## Survey of elastic constant C33 and band gap in crystals that contain lanthanum

This table collects the elastic constant C33 and band gap of 12 crystals that contain lanthanum. The values come from PBEsol calculations carried out in GPAW. The mean atomic mass follows directly from each formula and is not a calculated quantity.

```
crystal    structure  C33 (GPa)  mean atomic mass (u)  band gap (eV)
KLaTe2          R-3m       37.4                108.30           1.52
CsLaTe2         R-3m       45.5                131.75           1.50
LaTlSe2         R-3m       58.6                125.31           1.40
LaTlS2          R-3m       63.8                101.85           1.80
LaAgF4          R-3m       64.5                 53.80           2.30
LaGa2         P6/mmm       99.6                 92.79           0.00
LaCeO3          P3m1      146.8                 65.41           0.00
LaLuO3      P6_3/mmc      199.0                 72.38           3.12
LaMg2TaO6        R-3      266.8                 46.45           4.29
LaLuO3         P-6m2      335.3                 72.38           1.77
LaScO3         P-6m2      344.8                 46.37           1.47
KLaZr2O6      P4/mmm      347.1                 45.64           2.99
```

The elastic constant C33 and the mean atomic mass broadly move in opposite directions across the table. LaLuO3 (P6_3/mmc) and LaAgF4 depart from this. LaLuO3 (P6_3/mmc) has the higher elastic constant C33 (199.0 GPa against 64.5 GPa), yet its mean atomic mass is higher (72.38 u against 53.80 u). Dividing the table by whether the crystals contain oxygen gives 6 crystals with a mean elastic constant C33 of 273.3 GPa and a remainder with a mean of 61.6 GPa.